### Maximum shift of a host atom and defect formation energy of point defects in crystals that contain strontium

The table below lists maximum shift of a host atom and defect formation energy for 17 point defects in crystals that contain strontium, all calculated with PBE in Quantum ESPRESSO.

| crystal | crystal structure | defect | max. shift of a host atom (Å) | defect formation energy (eV) |
|---|---|---|---|---|
| Sr2PdO3 | Immm | Sr interstitial, cell of 31 atoms | 0.68 | 1.8 |
| SrTiO3 | I4/mcm | Ti vacancy, cell of 29 atoms | 0.18 | 14.6 |
| Sr2Co2O5 | P4/mmm | O vacancy (next to 2 Co), cell of 35 atoms | 0.15 | 2.3 |
| CsSrCl3 | Cmcm | Cl vacancy (5-fold site), cell of 29 atoms | 0.02 | 4.5 |
| SrMn2As2 | P-3m1 | As-on-Mn antisite, −1.6% biaxial strain in the (0001) plane, cell of 30 atoms | 0.44 | 1.3 |
| SrPtSi | P2_13 | Pt interstitial, cell of 25 atoms | 0.63 | 1.0 |
| SrSb2O6 | P-31m | Sb interstitial, cell of 28 atoms | 2.01 | 3.5 |
| SrO | rock salt | H interstitial, cell of 33 atoms | 0.25 | 2.3 |
| Sr2MnO4 | I4/mmm | Mn vacancy, cell of 27 atoms | 0.30 | 8.3 |
| BaSrTi2O6 | P4mm | Ti vacancy (5-fold site), cell of 29 atoms | 0.25 | 14.3 |
| SrIn2P2 | P6_3/mmc | Li interstitial, cell of 31 atoms | 0.11 | 0.1 |
| SrCaCu2O4 | P4/mmm | Cu vacancy, cell of 31 atoms | 0.13 | 1.2 |
| SrHfRu2Si2 | P4mm | Ru-on-Hf antisite, cell of 24 atoms | 0.28 | 2.1 |
| SrLi2Nb2O7 | Cmcm | H interstitial, cell of 25 atoms | 0.44 | 0.7 |
| SrAl4 | I4/mmm | Al vacancy (4-fold site), cell of 24 atoms | 0.26 | 0.8 |
| Sr2AgAuP2 | P-6m2 | Ag vacancy, cell of 23 atoms | 0.13 | 0.5 |
| Sr2Ta2O7 | Fd-3m | O vacancy (next to 4 Sr), cell of 43 atoms | 0.07 | 5.4 |

Maximum shift of a host atom and defect formation energy look unrelated in this set, at least as far as we can tell from the table. We treat the defects as neutral and give their energies for exchange of atoms with the pure elements.